# Computed mean nearest-neighbour distances for crystals of space group I-43d

For 18 crystals of space group I-43d, the mean nearest-neighbour distances were calculated with r2SCAN using VASP, and the results are given in the table. The mean atomic mass is not a result of the calculations but follows directly from the chemical formula.

```
crystal    mean atomic mass (u)  mean nearest-neighbour distance (Å)
La3Pt3Bi4                 183.8                                2.942
La4Bi3                    168.9                                3.290
Ba4Bi3                    168.0                                3.572
La4Sb3                    131.6                                3.232
Ba4Sb3                    130.7                                3.524
La3Pt3As4                 130.2                                2.771
Sn                        118.7                                3.237
In                        114.8                                3.194
Hf3P4                      94.2                                2.657
Zr3Ni3Sb4                  93.7                                2.609
Lu2C3                      77.2                                1.777
Zn                         65.4                                2.657
Sn3N4                      58.9                                2.057
Zr3P4                      56.8                                2.700
Y2C3                       42.8                                1.803
Ge3N4                      39.1                                1.848
Al                         27.0                                2.761
Si3N4                      20.0                                1.743
```

The largest mean nearest-neighbour distance in the table is found for Ba4Bi3 (3.572 Å), and the smallest mean nearest-neighbour distance for Si3N4 (1.743 Å). A broad positive relation between mean atomic mass and mean nearest-neighbour distance is seen: the crystals with a higher mean atomic mass mostly show a larger mean nearest-neighbour distance. An exception to this tendency is provided by Lu2C3 and Al: Lu2C3 has the higher mean atomic mass of the two (77.2 u against 27.0 u), yet its mean nearest-neighbour distance (1.777 Å) is smaller than that of Al (2.761 Å). Despite almost equal mean atomic masses, 130.7 u for Ba4Sb3 and 130.2 u for La3Pt3As4, the two differ markedly in mean nearest-neighbour distance: 3.524 Å against 2.771 Å.